For this exercise we take 8 point defects in crystals that contain lithium and tabulate their density of states near the Fermi level, distance to the site's neighbours and change in volume per atom, values that were calculated with r2SCAN using VASP 6.6.1.

\begin{tabular}{lrrrrr}
\hline
crystal & crystal structure & defect & DOS within 0.4 eV of the Fermi level (states/eV per atom) & mean distance to neighbours (Å) & change in volume (\%) \\
\hline
Ba3LiN & P6\_3/mmc & In-doped, cell of 30 atoms & 0.715 & 4.1007 & -2.764 \\
Li2GaRh & F-43m & Au-doped, cell of 32 atoms & 0.332 & 2.6507 & 1.799 \\
Li3Ti4O8 & C2/m & 12.5\% Hf & 0.253 & 2.0848 & 2.268 \\
Li2AgSn & F-43m & Au-doped, cell of 32 atoms & 0.250 & 2.8124 & -0.319 \\
LiMgPtSn & F-43m & Zn-doped, cell of 32 atoms & 0.239 & 2.7050 & -0.662 \\
LiAl2Pd & Heusler & Mn-doped, cell of 32 atoms & 0.237 & 2.5471 & -0.732 \\
CaLi2ZrAs4 & P4mm & 12.5\% Mg & 0.226 & 2.6930 & 1.046 \\
LiGe & I4\_1/amd & 16.7\% Si & 0.202 & 2.7635 & -1.437 \\
\hline
\end{tabular}

The distance to the site's neighbours and the change in volume per atom tend to move in opposite directions: where the distance to the site's neighbours is larger, the change in volume per atom is usually smaller. Au-doped Li2AgSn and Mn-doped LiAl2Pd go against this tendency. Au-doped Li2AgSn has the larger distance to the site's neighbours (2.8124 Å against 2.5471 Å), yet its change in volume per atom is larger: -0.319 % against -0.732 %. Of all the crystals in the table, Li3Ti4O8 with 12.5% Hf has the largest change in volume per atom, 2.268 %, and In-doped Ba3LiN the smallest, -2.764 %.